Calculated surface energy and mean nearest-neighbour distance for films with (11-20) faces that contain molybdenum

What follows is a table of surface energy and mean nearest-neighbour distance for 7 films with (11-20) faces that contain molybdenum, computed with MACE-MPA-0 in MACE 0.3.16.

| crystal | crystal structure | film | surface energy (J/m²) | mean nearest-neighbour distance (Å) |
|---|---|---|---|---|
| TiMo3C2N2(11-20) | P-3m1 | 7.1 Å | 2.3 | 2.072 |
| MoP(11-20) | WC type | 8.1 Å | 2.3 | 2.399 |
| MoC(11-20) | WC type | 8.7 Å | 3.2 | 2.130 |
| ZnMoN2(11-20) | P6_3/mmc | 5.8 Å | 1.3 | 1.942 |
| TiMoN2(11-20) | P-6m2 | 4.3 Å | 2.2 | 2.004 |
| V6Mo(11-20) | R-3 | 11.1 Å | 2.9 | 2.498 |
| TaWMo(11-20) | P3m1 | 4.5 Å | 2.8 | 2.616 |

For ZnMoN2(11-20) the surface energy is 1.3 J/m², the lowest in the set, whereas MoC(11-20) reaches 3.2 J/m², the highest. Mostly, the crystals with a larger mean nearest-neighbour distance also show a higher surface energy.

Not every crystal follows the trend. For TaWMo(11-20) the mean nearest-neighbour distance is 2.616 Å, larger than the 2.130 Å of MoC(11-20), and still its surface energy (2.8 J/m²) is lower than that of MoC(11-20) (3.2 J/m²). The 3 crystals that contain nitrogen have a mean surface energy of 1.9 J/m², the others one of 2.8 J/m².